### Crystals of space group R-3m: mean nearest-neighbour distance and density

We calculated the mean nearest-neighbour distance and density of 17 crystals of space group R-3m. The method was PBEsol, and the program was VASP 6.6.1. The mean atomic mass in the table comes from the formula alone. No calculation was needed for it.

| crystal | mean atomic mass (u) | mean nearest-neighbour distance (Å) | density (g/cm³) |
|---|---|---|---|
| PdPt | 150.8 | 2.75 | 16.99 |
| CeTi | 94.0 | 3.03 | 7.57 |
| SrAs2C | 62.4 | 2.12 | 3.13 |
| Al2CoCu3 | 50.6 | 2.36 | 5.88 |
| Cs4HgP2 | 113.5 | 3.05 | 4.37 |
| LuHf2B6 | 66.3 | 2.05 | 10.95 |
| Al8C3N4 | 20.5 | 1.89 | 3.09 |
| VGaO2 | 38.2 | 2.00 | 5.89 |
| MgSe2 | 60.7 | 2.50 | 4.12 |
| SiC4 | 15.2 | 1.61 | 3.35 |
| Ca3P2O8 | 23.9 | 1.72 | 3.50 |
| Na6BiP | 47.2 | 3.02 | 3.24 |
| GeSnTe2 | 111.6 | 3.01 | 6.54 |
| GaAuS2 | 82.7 | 2.31 | 6.94 |
| LaCdPO | 74.6 | 2.44 | 6.27 |
| Ni3Au3Sn2 | 125.6 | 2.58 | 13.17 |
| HfNbN2 | 74.9 | 2.21 | 11.39 |

The density of PdPt is the highest in this set, at 16.99 g/cm³. At the other end, Al8C3N4 has a density of 3.09 g/cm³. Sorting by mean atomic mass roughly sorts the crystals by density as well. Where the mean atomic mass is higher, the density is usually higher. Cs4HgP2 and LuHf2B6 run against this trend. Cs4HgP2 has the higher mean atomic mass (113.5 u against 66.3 u). Yet its density is lower, at 4.37 g/cm³ against 10.95 g/cm³. The volume per atom is 43.12 Å³ in Cs4HgP2 and 10.06 Å³ in LuHf2B6. This explains why Cs4HgP2 is the less dense of the two despite its heavier atoms. Density is the ratio of mean atomic mass to volume per atom, and the volume term dominates here. Averaged over the 3 crystals that contain carbon, the density is 3.19 g/cm³. Averaged over the rest, it is 7.63 g/cm³.